### Calculated electron affinity and minimum direct gap of films with (100) faces

Listed below are the electron affinity and minimum direct gap of 10 films with (100) faces, as calculated with PBEsol using GPAW 26.7.0. Prior to these calculations, all structures had been relaxed with r2SCAN.

| crystal | crystal structure | film | electron affinity (eV) | minimum direct gap (eV) |
|---|---|---|---|---|
| Ga2InAs2P(100) | Imm2 | 6.1 Å | 4.67 | 0.87 |
| AlInAsP(100) | Pmn2_1 | 6.1 Å | 4.66 | 0.73 |
| B3P2N(100) | Imm2 | 6.0 Å | 4.55 | 1.24 |
| RbAuI3(100) | C2/m | 11.7 Å | 4.17 | 0.81 |
| InTlS2(100) | I4/mcm | 3.9 Å | 4.14 | 1.41 |
| Cd3Se2S(100) | Imm2 | 4.3 Å | 3.70 | 2.15 |
| SiGe(100) | Ama2 | 9.8 Å, H-capped | 3.56 | 0.90 |
| RbKS3(100) | Cmc2_1 | 11.0 Å | 3.23 | 1.33 |
| NaNO2(100) | Imm2 | 7.1 Å | 3.12 | 2.56 |
| KCdSb(100) | P4/nmm | 19.2 Å | 2.95 | 0.25 |

The electron affinity is largest for Ga2InAs2P(100) (4.67 eV) and smallest for KCdSb(100) (2.95 eV). The minimum direct gap does not follow the electron affinity in any clear way for these crystals. A mean electron affinity of 4.63 eV is obtained for the 3 crystals that contain phosphorus, compared with 3.55 eV for the rest.